**Computed values for crystals that contain gallium: density, formation energy and volume per atom**

Calculations with PET-OMAD-S in UPET give the density, formation energy and volume per atom of the 11 crystals that contain gallium listed in the table below. Unlike the other columns, the mean atomic mass is not calculated but follows from the formula alone.

| crystal | structure | density (g/cm³) | formation energy (eV/atom) | volume per atom (Å³) | mean atomic mass (u) |
|---|---|---|---|---|---|
| Mg2VGaP4 | I-4 | 2.78 | −0.280 | 21.9 | 36.65 |
| Al3GaAs2N2 | R3m | 4.27 | −0.454 | 16.0 | 41.07 |
| AlGa2P3 | P3m1 | 3.55 | −0.457 | 20.2 | 43.23 |
| CaAl2GaAs | P3m1 | 3.72 | −0.412 | 21.3 | 47.74 |
| Ga3In2P5 | Imm2 | 4.46 | −0.306 | 22.1 | 59.37 |
| GaAlAs2 | Pm | 4.48 | −0.365 | 22.8 | 61.64 |
| LuYGaN3 | Imm2 | 8.45 | −1.123 | 12.3 | 62.60 |
| AlGa2InAs4 | Pm | 5.00 | −0.294 | 24.1 | 72.62 |
| Al3GaSb4 | P-43m | 4.57 | −0.117 | 29.0 | 79.71 |
| GaIn4Sb5 | Imm2 | 5.67 | −0.079 | 33.3 | 113.78 |
| HfGaPd2 | Heusler | 12.02 | −0.754 | 15.9 | 115.26 |

Crystals with a higher mean atomic mass tend to have a higher density as well, though the rule is not without exceptions. The tendency does not hold for Al3GaSb4 and LuYGaN3. Here the crystal with the higher mean atomic mass, Al3GaSb4 (79.71 u against 62.60 u), has the lower density: 4.57 g/cm³ against 8.45 g/cm³. Density is the mean atomic mass divided by the volume per atom. The atoms of Al3GaSb4 are heavier than those of LuYGaN3, but they also occupy more room, 29.0 Å³ against 12.3 Å³, and by enough to make Al3GaSb4 the less dense crystal. Averaged over the 3 crystals that contain phosphorus, the density comes to 3.60 g/cm³, compared with 6.02 g/cm³ for the rest.